# Crystals that contain magnesium compared by band gaps

The following table gives calculated band gaps for 14 crystals that contain magnesium. The calculations used AM05 and were carried out in Elk. Keep in mind that the geometries come from an earlier relaxation with PBEsol. Note for newcomers: the mean atomic mass column comes from the chemical formula, not from the calculations.

```
crystal   structure  mean atomic mass (u)  band gap (eV)
MgO       rock salt                 20.15           4.74
MgO        wurtzite                 20.15           3.50
MgGeN2         R-3m                 31.24           2.42
MgZnSeS        P3m1                 50.18           2.02
MgSnN2         R-3m                 42.76           1.95
MgSiP2        I-42d                 28.58           1.21
MgPbS2         Pmmn                 73.91           1.10
MgZrN2         R-3m                 35.89           1.00
MgPd3    Cu3Au type                 85.89           0.00
MgAl         P4/mmm                 25.64           0.00
MgAl           R-3m                 25.64           0.00
MgAl          Fd-3m                 25.64           0.00
MgAl           Imma                 25.64           0.00
Mg5Al3         Amm2                 25.31           0.00
```

The mean band gap is 0.00 eV among the 5 crystals that contain aluminium and 1.99 eV among those that do not. In this table, mean atomic mass and band gap show no clear relation to each other.

Band gaps calculated with AM05 are usually smaller than measured ones.